## Calculated transverse speed of sound, elastic constant C33 and density of states near the Fermi level of crystals of space group R-3m

For 10 crystals of space group R-3m, the transverse speed of sound, elastic constant C33 and density of states near the Fermi level were calculated with r2SCAN, using VASP, and are collected in the table that follows.

```json
[
  {"crystal": "ScInTe2", "transverse speed of sound (km/s)": 2.0, "C33 (GPa)": 55.31, "DOS within 0.2 eV of the Fermi level (states/eV per atom)": 0.211},
  {"crystal": "Ir3Pb2Se2", "transverse speed of sound (km/s)": 1.8, "C33 (GPa)": 106.55, "DOS within 0.2 eV of the Fermi level (states/eV per atom)": 0.268},
  {"crystal": "CrB3", "transverse speed of sound (km/s)": 6.7, "C33 (GPa)": 335.93, "DOS within 0.2 eV of the Fermi level (states/eV per atom)": 0.166},
  {"crystal": "AuPt", "transverse speed of sound (km/s)": 1.5, "C33 (GPa)": 275.26, "DOS within 0.2 eV of the Fermi level (states/eV per atom)": 0.529},
  {"crystal": "CoPtO2", "transverse speed of sound (km/s)": 3.2, "C33 (GPa)": 706.48, "DOS within 0.2 eV of the Fermi level (states/eV per atom)": 0.131},
  {"crystal": "Rh3Si2Se2", "transverse speed of sound (km/s)": 2.9, "C33 (GPa)": 263.44, "DOS within 0.2 eV of the Fermi level (states/eV per atom)": 0.415},
  {"crystal": "Rh3Ge2Se2", "transverse speed of sound (km/s)": 2.6, "C33 (GPa)": 220.11, "DOS within 0.2 eV of the Fermi level (states/eV per atom)": 0.370},
  {"crystal": "CoPdO2", "transverse speed of sound (km/s)": 3.4, "C33 (GPa)": 604.21, "DOS within 0.2 eV of the Fermi level (states/eV per atom)": 0.127},
  {"crystal": "SiSn", "transverse speed of sound (km/s)": 2.5, "C33 (GPa)": 129.37, "DOS within 0.2 eV of the Fermi level (states/eV per atom)": 0.168},
  {"crystal": "Rh3Pb2Te2", "transverse speed of sound (km/s)": 2.0, "C33 (GPa)": 108.19, "DOS within 0.2 eV of the Fermi level (states/eV per atom)": 0.413}
]
```

Among these crystals, CrB3 has the highest transverse speed of sound and AuPt the lowest. On the whole, crystals with a higher transverse speed of sound also have a higher elastic constant C33. The tendency does not hold in every case. Compare SiSn and AuPt: the former has the higher transverse speed of sound (2.5 km/s against 1.5 km/s), but its elastic constant C33 is lower (129.37 GPa against 275.26 GPa).